Each of the 13 crystals of space group Cmmm below was calculated with MACE-MPA-0 in MACE, and the table gives the resulting mean nearest-neighbour distance and formation energy.

| crystal | mean nearest-neighbour distance (Å) | formation energy (eV/atom) |
|---|---|---|
| TiFeH2 | 1.84 | -0.332 |
| Zr3GeO8 | 2.01 | -3.006 |
| CdPt3O6 | 2.05 | -0.810 |
| La3TiAl2O9 | 2.06 | -3.429 |
| NaLaHf2O6 | 2.17 | -3.410 |
| RuPbS4 | 2.40 | 0.001 |
| Cr3Ge | 2.42 | 0.180 |
| NiCu | 2.46 | 0.069 |
| MnFeNi6 | 2.49 | -0.112 |
| TaAl8CuRh2 | 2.57 | -0.314 |
| AgRu | 2.70 | 0.612 |
| BaSrAl8 | 2.84 | -0.234 |
| Al2CdBi2 | 2.92 | 0.230 |

On the whole, the formation energy rises with the mean nearest-neighbour distance: where the mean nearest-neighbour distance is larger, the formation energy tends to be higher too. One case against the tendency: BaSrAl8 has a mean nearest-neighbour distance of 2.84 Å and Cr3Ge one of 2.42 Å, but the formation energy of BaSrAl8 (-0.234 eV/atom) is lower than that of Cr3Ge (0.180 eV/atom). No crystal here has a formation energy above that of AgRu, which is 0.612 eV/atom, and none has one below that of La3TiAl2O9, which is -3.429 eV/atom. Split by whether they contain oxygen, the crystals give mean formation energies of -2.664 eV/atom (the 4 that do) and 0.011 eV/atom (the rest).